# Calculated electron affinity, ionisation energy and minimum direct gap of films that contain oxygen

The table lists the electron affinity, ionisation energy and minimum direct gap of 11 films that contain oxygen, calculated with PBE in Quantum ESPRESSO 7.5. The crystal structures were relaxed beforehand with PBEsol.

```
crystal       crystal structure    film  electron affinity (eV)  ionisation energy (eV)  minimum direct gap (eV)
HfO2(100)              I4_1/amd   7.9 Å                     2.3                    6.68                    4.783
TaAlO4(100)                C2/m  11.6 Å                     3.6                    7.63                    4.077
Sc2O3(0001)               P-3m1  16.7 Å                     3.1                    6.88                    4.043
LiAlO2(001)            P4_12_12  14.1 Å                     2.4                    6.30                    3.942
GeO2(0001)               P3_121   9.5 Å                     4.6                    8.21                    3.671
TiO2(10-11)              P3_221   7.8 Å                     4.4                    7.87                    3.602
MgO(11-20)             P6_3/mmc   8.7 Å                     2.2                    5.27                    3.075
ZrO2(010)                P2_1/c   5.2 Å                     1.7                    3.77                    2.109
Ta2O5(010)                 Cmmm  19.5 Å                     4.6                    5.58                    2.026
BaO(110)              rock salt   7.8 Å                     1.1                    2.73                    1.767
MgCd3O4(010)               Amm2  13.0 Å                     4.9                    5.48                    0.557
```

HfO2(100) has the largest minimum direct gap in the table, 4.783 eV, and MgCd3O4(010) the smallest, 0.557 eV. Where the minimum direct gap is larger, the ionisation energy tends to be higher too. The trend fails for HfO2(100) against GeO2(0001). With the larger minimum direct gap (4.783 eV against 3.671 eV), HfO2(100) has the lower ionisation energy (6.68 eV against 8.21 eV).